# Point defects in crystals that contain manganese: calculated maximum atomic spin moment and change in volume per atom

We computed the maximum atomic spin moment and change in volume per atom of 6 point defects in crystals that contain manganese with LDA in GPAW. The values are listed below.

| crystal | crystal structure | defect | max. spin moment of an atom (μB) | change in volume (%) |
|---|---|---|---|---|
| MnBi | NiAs type | 25% Sb | 2.9 | −3.8 |
| RbMnF3 | cubic perovskite | Cu-doped, cell of 40 atoms | 4.3 | −1.5 |
| MnAl | P4/mmm | 25% Ga | 2.1 | 0.2 |
| MnTe2 | Pa-3 | As-doped, cell of 24 atoms | 1.6 | −1.0 |
| MnGaPt | P6_3/mmc | 25% Ti | 3.0 | 1.3 |
| Mn2AlAg | P4/mmm | 25% Cu | 2.8 | 0.3 |

At the two ends of the range in change in volume per atom are MnGaPt with 25% Ti, with 1.3 %, and MnBi with 25% Sb, with −3.8 %. In this table, the change in volume per atom and the maximum atomic spin moment show no clear relation to each other.